**Results for crystals of space group Pmmn: mean nearest-neighbour distances**

This table holds mean nearest-neighbour distances for 6 crystals of space group Pmmn. The values come from PET-MAD-S 1.6 calculations run in UPET. The mean atomic mass needs no calculation, since the formula already fixes it.

| crystal | mean atomic mass (u) | mean nearest-neighbour distance (Å) |
|---|---|---|
| HfTiO4 | 48 | 1.969 |
| ZrSnO4 | 46 | 2.044 |
| AlCu | 45 | 2.521 |
| AlAg | 67 | 2.738 |
| TiTa | 114 | 2.771 |
| Ag3Sb | 111 | 2.964 |

Of all entries, Ag3Sb has the largest mean nearest-neighbour distance (2.964 Å) and HfTiO4 the smallest mean nearest-neighbour distance (1.969 Å). The mean nearest-neighbour distance and the mean atomic mass tend to rise together: a larger mean nearest-neighbour distance usually comes with a higher mean atomic mass. AlCu and HfTiO4 go against this. The mean nearest-neighbour distance is 2.521 Å for AlCu and 1.969 Å for HfTiO4, while the mean atomic mass is 45 u for AlCu and 48 u for HfTiO4, so AlCu has the lower mean atomic mass despite its larger mean nearest-neighbour distance. With a mean nearest-neighbour distance of 2.738 Å for AlAg and 2.771 Å for TiTa, the two are close in mean nearest-neighbour distance. Their mean atomic masses, 67 u and 114 u, are clearly apart.